The table below lists band gaps for 10 crystals that contain zinc, calculated with AM05 in SIESTA 5.4.2. Before these calculations, the structures were relaxed with PBE, which is not the method used here. Mean atomic masses follow from the formulas alone and are not part of the computed results.

| crystal | band gap (eV) | mean atomic mass (u) |
|---|---|---|
| ZnCdSn3Se5 (Cm) | 0.163 | 92.88 |
| Zn4HgTeSe4 (Imm2) | 0.503 | 90.56 |
| Zn3HgO4 (P3m1) | 0.000 | 57.59 |
| Mn2Zn2N (Cmmm) | 0.000 | 50.93 |
| Zn3SnO4 (P3m1) | 0.188 | 47.36 |
| Mg2ZnHgO4 (P4mm) | 0.000 | 47.32 |
| ZnAl4Pd (I422) | 0.000 | 46.62 |
| MgZn3O4 (P3m1) | 1.288 | 35.56 |
| Mg2ZnCuO4 (P4mm) | 0.000 | 30.19 |
| ZnSiO3 (C2/m) | 2.659 | 28.29 |

No clear connection between the band gap and the mean atomic mass is apparent in these data.

Band gaps calculated with AM05 are usually smaller than measured ones.